Calculated density of states near the Fermi level and volume per atom for 13 crystals that contain hafnium. Method r2SCAN, program VASP. The mean atomic mass column comes from the formula, not from the calculations.

```
crystal     structure  mean atomic mass (u)  DOS within 0.2 eV of the Fermi level (states/eV per atom)  volume per atom (Å³)
Hf5Ta           P-62m                   179                                                       1.01                  21.5
HfTiMo2          P2/m                   105                                                       1.04                  17.0
Zr2HfNbSi4         Pm                    71                                                       0.38                  16.8
HfPt4Ge         P-6m2                   172                                                       0.49                  16.3
HfNi2Sb      P6_3/mmc                   104                                                       0.66                  15.5
HfTi2Si3         Cmmm                    60                                                       0.52                  15.5
HfNiPt2Si4         Pm                    92                                                       0.38                  15.4
HfW2MoSi5          Cm                    87                                                       0.05                  14.6
HfTiN            Cmmm                    80                                                       0.43                  13.8
NaLaHfNbO6      F-43m                    53                                                       0.26                  13.2
Zr4HfN5        I4/mmm                    61                                                       0.32                  11.9
Zr2HfMoN4        Pmm2                    64                                                       0.34                  11.5
HfTiMo2C4        C2/m                    58                                                       0.31                  10.8
```

Hf5Ta has the largest volume per atom in the table, 21.5 Å³. HfTiMo2C4 has the smallest, 10.8 Å³. In most rows a larger volume per atom goes with a higher density of states near the Fermi level. HfW2MoSi5 and Zr2HfMoN4 go against the trend. Volume per atom: 14.6 Å³ and 11.5 Å³. Density of states near the Fermi level: 0.05 states/eV per atom and 0.34 states/eV per atom, so the density of states near the Fermi level of HfW2MoSi5 is lower. 3 crystals contain nitrogen. Their mean volume per atom is 12.4 Å³, against 15.7 Å³ for the rest. Calculations like these say nothing about whether each crystal can actually be made. Some of them exist only on paper.